**Calculated mean nearest-neighbour distance and in-plane Young's modulus for single layers**

Below you will find 11 single layers. Their mean nearest-neighbour distance and in-plane Young's modulus were calculated with PBE, and CP2K was the program used.

| crystal | mean nearest-neighbour distance (Å) | in-plane Young's modulus (N/m) |
|---|---|---|
| BP | 1.852 | 136.8 |
| AlBP2 | 1.968 | 82.9 |
| GeSn3C4 | 1.974 | 106.9 |
| AlBAs2 | 2.067 | 71.6 |
| W2SeS3 | 2.436 | 136.9 |
| ZnCl2 | 2.492 | 30.9 |
| TaAsSe4 | 2.550 | 45.9 |
| ZrSeS | 2.613 | 69.0 |
| SnPbSeS | 2.705 | 48.3 |
| ZrTeSe | 2.780 | 49.0 |
| InBiPI | 2.937 | 41.3 |

Among these crystals, InBiPI has the largest mean nearest-neighbour distance (2.937 Å). The smallest value, 1.852 Å, is found for BP. As a general pattern, the in-plane Young's modulus tends to be lower where the mean nearest-neighbour distance is larger. Some crystals may not follow it. Looking closely, ZrTeSe and ZnCl2 do not fit the pattern. The mean nearest-neighbour distance is 2.780 Å for ZrTeSe and 2.492 Å for ZnCl2, while the in-plane Young's modulus is 49.0 N/m for ZrTeSe and 30.9 N/m for ZnCl2, so the in-plane Young's modulus of ZrTeSe is higher.